We report calculated band gaps for 16 crystals that contain tin. Calculations used LDA in ABINIT. Geometries were taken from a preceding rev-vdW-DF2 relaxation. Mean atomic masses are derived from the formulae and do not result from the calculations.

```
crystal           mean atomic mass (u)  band gap (eV)
Ba3SnI8 (P3m1)                     129           1.53
Sr3SnI8 (P3m1)                     116           1.84
Ge3SnI8 (P-6m2)                    113           1.19
Ge3SnI8 (P3m1)                     113           1.53
Ge3SnTe2Se2 (Pm)                    94           0.43
SnPbO2 (Pma2)                       89           1.46
SnPbO2 (P4/nmm)                     89           0.64
ZnSnPb2O4 (I4mm)                    83           1.19
SnS (P4/nmm)                        75           0.22
SnPbO3 (P4mm)                       75           0.91
BaSnO2 (P4/nmm)                     72           1.63
CdGe2SnO4 (I4mm)                    55           0.24
TiSn2S6 (C2/m)                      53           0.00
MgGe2SnO4 (I4mm)                    44           0.91
SiSnC2 (P-6m2)                      43           0.00
Si4GeSnC4 (P3m1)                    35           0.00
```

For the subset of 4 crystals that contain iodine, the mean band gap is 1.52 eV. For the remaining crystals it is 0.64 eV. Crystals with a higher mean atomic mass tend to have a larger band gap. Ge3SnTe2Se2 deviates from this trend: its mean atomic mass (94 u) exceeds that of BaSnO2 (72 u), yet its band gap (0.43 eV) is smaller than that of BaSnO2 (1.63 eV). Another exception concerns SnS and MgGe2SnO4. Although SnS has the higher mean atomic mass of the two (75 u against 44 u), the band gap of SnS is smaller (0.22 eV against 0.91 eV).

The band gaps reported here, obtained with LDA, are likely smaller than measured values.